### Mean nearest-neighbour distance and surface energy in a set of films with (100) faces

This table collects calculated mean nearest-neighbour distance and surface energy for 10 films with (100) faces, obtained with SevenNet-0 in SevenNet 0.13.0.

<table>
<tr><th>crystal</th><th>crystal structure</th><th>film</th><th>mean nearest-neighbour distance (Å)</th><th>surface energy (J/m²)</th></tr>
<tr><td>NbCoNiSi2(100)</td><td>I-4m2</td><td>7.1 Å</td><td>2.3165</td><td>1.9</td></tr>
<tr><td>Ta2NbAl9(100)</td><td>C2/m</td><td>12.7 Å</td><td>2.7056</td><td>1.7</td></tr>
<tr><td>Sc2AlSi2(100)</td><td>P4/mbm</td><td>13.1 Å</td><td>2.5665</td><td>1.4</td></tr>
<tr><td>Al4CuRu(100)</td><td>I422</td><td>12.0 Å</td><td>2.5035</td><td>1.3</td></tr>
<tr><td>Co2SiGe(100)</td><td>P2_1</td><td>9.0 Å</td><td>2.3273</td><td>0.9</td></tr>
<tr><td>LaRhSi3(100)</td><td>I4mm</td><td>8.6 Å</td><td>2.5167</td><td>0.9</td></tr>
<tr><td>ZnGeO3(100)</td><td>Pnma</td><td>7.6 Å</td><td>1.8852</td><td>0.7</td></tr>
<tr><td>Ga5As4P(100)</td><td>Imm2</td><td>6.0 Å</td><td>2.4112</td><td>0.6</td></tr>
<tr><td>BaSi(100)</td><td>Cmcm</td><td>7.6 Å</td><td>2.8988</td><td>0.5</td></tr>
<tr><td>PdSe2(100)</td><td>Pa-3</td><td>15.8 Å</td><td>2.5086</td><td>0.0</td></tr>
</table>

Comparing the surface energy with the mean nearest-neighbour distance across the table reveals no clear pattern. The 3 crystals that contain aluminium have a mean surface energy of 1.5 J/m², while the others have one of 0.8 J/m².